**Calculated minimum optical phonon frequency and bulk modulus of crystals that contain germanium**

For 9 crystals that contain germanium, the minimum optical phonon frequency and bulk modulus were calculated with LDA using CP2K 2026.2 and are given below.

| crystal | structure | min. optical phonon at Γ (cm⁻¹) | bulk modulus (GPa) |
|---|---|---|---|
| HgGeTeSe | P4/mmm | -126 | 67.59 |
| GePb2 | fluorite | 73 | 49.11 |
| Ge3SnTe4 | C2/m | -78 | 53.65 |
| MoGeO4 | Cmmm | 94 | 269.91 |
| Ge2SeS | P4/mmm | -120 | 72.62 |
| ZnGeSe2 | R-3m | 32 | 77.43 |
| Ge3Pb | P3m1 | 29 | 57.05 |
| SiGeS4 | P-4m2 | 49 | 40.69 |
| CdGeAs2 | I-42d | 44 | 64.88 |

Values of minimum optical phonon frequency extend from -126 cm⁻¹, calculated for HgGeTeSe, up to 94 cm⁻¹, calculated for MoGeO4. Within this set, the bulk modulus gives no clear indication of the minimum optical phonon frequency. For the 3 crystals that contain selenium, the mean minimum optical phonon frequency amounts to -71 cm⁻¹. For all others it is 35 cm⁻¹. By convention, imaginary phonon frequencies are given as negative numbers in the table. A structure with such frequencies is not stable in the form considered.